Point defects in crystals that contain titanium: density of states near the Fermi level, outward shift of the neighbours and maximum shift of a host atom

Here are density of states near the Fermi level, outward shift of the neighbours and maximum shift of a host atom for 13 point defects in crystals that contain titanium. None of these are measured. They were calculated with r2SCAN in VASP 6.6.1.

| crystal | crystal structure | defect | DOS within 0.4 eV of the Fermi level (states/eV per atom) | mean outward shift of neighbours (Å) | max. shift of a host atom (Å) |
|---|---|---|---|---|---|
| Zr2TiPtSi4 | Pm | Zr vacancy (15-fold site), cell of 31 atoms | 0.49 | −0.04 | 0.31 |
| ZrTi2CN2 | I4mm | Ti vacancy (next to 4 C and 2 N), cell of 29 atoms | 0.26 | 0.09 | 0.17 |
| Sr2TiNbO6 | P4/mmm | O vacancy (next to 1 Nb and 1 Ti), cell of 29 atoms | 0.29 | −0.05 | 0.14 |
| Ti2SiGe | Pmmm | Si-on-Ge antisite, cell of 32 atoms | 0.57 | −0.04 | 0.13 |
| Ti3AlN4 | P-43m | N vacancy, cell of 31 atoms | 0.51 | 0.01 | 0.12 |
| ZrTi2C3 | P-3m1 | C vacancy (next to 3 Ti and 3 Zr), cell of 23 atoms | 0.22 | 0.07 | 0.10 |
| Zr3TiC4 | Pm-3m | C vacancy (next to 6 Zr), cell of 31 atoms | 0.18 | 0.06 | 0.06 |
| HfTiCN | I-4m2 | N vacancy (next to 4 Hf and 2 Ti), cell of 31 atoms | 0.29 | 0.05 | 0.06 |
| Hf2Ti3CN4 | R3m | Ti-on-Hf antisite (next to 3 C and 3 N), cell of 40 atoms | 0.35 | −0.04 | 0.04 |
| TiMoN | P3m1 | Ti-on-Mo antisite, cell of 27 atoms | 0.45 | −0.04 | 0.04 |
| Hf3TiC2N2 | R3m | N-on-C antisite (next to 3 Hf and 3 Ti), cell of 32 atoms | 0.27 | 0.01 | 0.03 |
| TiTaNb2C4 | P2/m | Nb-on-Ti antisite, cell of 32 atoms | 0.33 | 0.02 | 0.03 |
| TiRh3 | Cu3Au type | Ti vacancy, cell of 31 atoms | 0.91 | −0.02 | 0.02 |

Is maximum shift of a host atom related to density of states near the Fermi level in this table? Not in any clear way. The largest maximum shift of a host atom in the table belongs to the Zr vacancy in Zr2TiPtSi4. The smallest belongs to the Ti vacancy in TiRh3.